This table covers formation energy and density of states near the Fermi level for 12 crystals of space group Pm. The numbers come from calculations. They were run in GPAW 26.7.0 with PBE. The mean atomic mass is known from the formula alone. The calculations do not produce it.

```
crystal      mean atomic mass (u)  formation energy (eV/atom)  DOS within 0.2 eV of the Fermi level (states/eV per atom)
Nb2AlCoS2                      56                       -0.65                                                        0.4
PdPt5SiGe2                    139                       -0.46                                                        0.2
Si4Ge3C                        43                        0.30                                                        0.1
CuAg2Sn                        99                        0.03                                                        0.3
Ge2Pb5C                       149                        0.48                                                        0.4
Si5C3                          22                        0.27                                                        0.1
FeCoNi2B4                      34                       -0.32                                                        0.4
Ti4B3C                         29                       -0.78                                                        0.5
Ti2NiPt3Si2                    99                       -0.68                                                        0.7
HfCo2NiSi4                     58                       -0.35                                                        0.5
Zr3MoSi4                       60                       -0.73                                                        0.6
Zr2TiPdSi4                     56                       -0.63                                                        0.6
```

Ge2Pb5C has the highest formation energy in the table, at 0.48 eV/atom. Ti4B3C has the lowest, at -0.78 eV/atom. Compare the formation energy with the density of states near the Fermi level. Crystals with a higher formation energy mostly have a lower density of states near the Fermi level. This is a tendency, not a rule. Not every pair fits. Ge2Pb5C has the higher formation energy, 0.48 eV/atom compared with -0.46 eV/atom for PdPt5SiGe2. Its density of states near the Fermi level, 0.4 states/eV per atom, is higher than the 0.2 states/eV per atom of PdPt5SiGe2.